### Density of states near the Fermi level and Fermi velocity of crystals that contain tellurium

For 7 crystals that contain tellurium, we worked out the density of states near the Fermi level and Fermi velocity. The method was LDA, and the program was GPAW 26.7.0. The table shows the values. The crystal structures were relaxed with rev-vdW-DF2 before these calculations. Unlike the other columns, the mean atomic mass is not calculated. It is taken from the formula.

| crystal | structure | mean atomic mass (u) | DOS within 0.2 eV of the Fermi level (states/eV per atom) | mean Fermi velocity (×10⁵ m/s) |
|---|---|---|---|---|
| PtTe2 | CdI2 type | 150.09 | 0.432 | 5.8 |
| CoTe2 | CdI2 type | 104.71 | 0.514 | 5.6 |
| CrTe2 | P-3m1 | 102.40 | 0.534 | 4.9 |
| FeCoTeSe | Pmm2 | 80.34 | 0.549 | 3.2 |
| NiTe2 | CdI2 type | 104.63 | 0.558 | 5.9 |
| GaTe | zinc blende | 98.66 | 0.891 | 4.1 |
| FeTe | P4/nmm | 91.72 | 0.892 | 2.6 |

The mean atomic mass and the Fermi velocity tend to rise together. A crystal with a higher mean atomic mass usually has a higher Fermi velocity too. The trend does not hold for PtTe2 and NiTe2. PtTe2 has a mean atomic mass of 150.09 u and NiTe2 one of 104.63 u. Still, the Fermi velocity of PtTe2 is lower: 5.8 ×10⁵ m/s against 5.9 ×10⁵ m/s. In the table, the Fermi velocity ranges from 2.6 ×10⁵ m/s for FeTe to 5.9 ×10⁵ m/s for NiTe2. So NiTe2 has the highest Fermi velocity and FeTe the lowest Fermi velocity.